**Calculated lattice parameter c, band gap and volume per atom of crystals of space group P-31m that contain fluorine**

The table lists the lattice parameter c, band gap and volume per atom of 6 crystals of space group P-31m that contain fluorine, calculated with PBE in the unnamed code.

| crystal | c (Å) | band gap (eV) | volume per atom (Å³) |
|---|---|---|---|
| Li2VF6 | 4.47 | 0.0 | 10.5 |
| Li2SnF6 | 4.63 | 5.1 | 11.3 |
| Li2NbF6 | 4.66 | 0.0 | 11.3 |
| Li2ZrF6 | 4.70 | 6.8 | 11.6 |
| Cu2SnF6 | 4.94 | 0.0 | 13.5 |
| Ag2SnF6 | 5.14 | 1.2 | 16.3 |

The volume per atom is largest for Ag2SnF6, with 16.3 Å³, and smallest for Li2VF6, with 10.5 Å³. The volume per atom and the lattice parameter c tend to rise together, with a larger volume per atom usually accompanied by a larger lattice parameter c. Averaged over the 3 crystals that contain tin, the volume per atom is 13.7 Å³. For the remaining crystals the average is 11.1 Å³.